For 8 crystals that contain hafnium, the formation energy, density of states near the Fermi level, mean nearest-neighbour distance and density were calculated with LDA using SIESTA 5.4.2, and the results are collected below.

| crystal | structure | formation energy (eV/atom) | DOS within 0.2 eV of the Fermi level (states/eV per atom) | mean nearest-neighbour distance (Å) | density (g/cm³) |
|---|---|---|---|---|---|
| Sc3Hf | P-6m2 | 0.0118 | 1.717 | 3.073 | 5.960 |
| Hf4ZnSn | C2/m | −0.2458 | 0.534 | 2.876 | 12.794 |
| Hf3VAlSi3 | Pm | −0.6595 | 0.323 | 2.515 | 9.150 |
| HfNiIrSi2 | Cccm | −0.8586 | 0.402 | 2.376 | 11.561 |
| HfTa2WC4 | R3m | −0.6390 | 0.293 | 2.200 | 14.810 |
| Hf2TiWC4 | C2/m | −0.8278 | 0.296 | 2.186 | 12.188 |
| HfN | wurtzite | −1.8553 | 0.669 | 2.079 | 11.361 |
| HfWO4 | Cmmm | −2.9666 | 0.693 | 2.008 | 10.211 |

The mean nearest-neighbour distance mostly rises along with the formation energy. It does not hold for HfTa2WC4 and Hf3VAlSi3. Here the crystal with the higher formation energy, HfTa2WC4 (−0.6390 eV/atom against −0.6595 eV/atom), is also the one whose mean nearest-neighbour distance is smaller (2.200 Å against 2.515 Å). Looking at the mean nearest-neighbour distance, HfWO4 is at the low end of the table with 2.008 Å and Sc3Hf at the high end with 3.073 Å.